**Results for crystals of three elements: elastic constant C33 and formation energy**

Calculated elastic constant C33 and formation energy (method PET-OMAD-S, code UPET) are tabulated for 18 crystals of three elements.

\begin{tabular}{lrrr}
\hline
crystal & structure & C33 (GPa) & formation energy (eV/atom) \\
\hline
Ga2In5Sb7 & R3m & 80.5 & -0.0740 \\
In3Au2Sb & R3m & 79.7 & -0.1736 \\
Sn3TeSe2 & P-3m1 & 61.8 & -0.3911 \\
YScN2 & P3m1 & 207.7 & -1.7921 \\
ZnCu6Ge & P-6m2 & 228.5 & -0.0655 \\
LaSc2N3 & P-3m1 & 328.3 & -1.6502 \\
LiAl2Cd2 & P4/nmm & 111.5 & 0.0688 \\
HfZnN2 & I4\_1/amd & 203.7 & -1.0554 \\
BeHgS2 & P6\_3mc & 177.7 & -0.5162 \\
InAlN2 & R-3m & 441.6 & -0.4878 \\
BaPb2As2 & P-3m1 & 35.9 & -0.4113 \\
Al2Cu5Pt & R-3m & 288.7 & -0.2823 \\
AgAu2Sn & P-6m2 & 159.5 & -0.0001 \\
RbZn4As3 & P4/mmm & 48.6 & -0.2678 \\
NaCdC12 & P6/mmm & 97.1 & 0.0182 \\
Al2SbAs & P3m1 & 115.0 & -0.2373 \\
HfSi4C5 & P3m1 & 435.8 & -0.1306 \\
BaGaAu4 & P6/mmm & 98.0 & -0.3193 \\
\hline
\end{tabular}

InAlN2 marks the upper end of the elastic constant C33 range with 441.6 GPa, and BaPb2As2 the lower end with 35.9 GPa. The elastic constant C33 does not follow the formation energy in any clear way.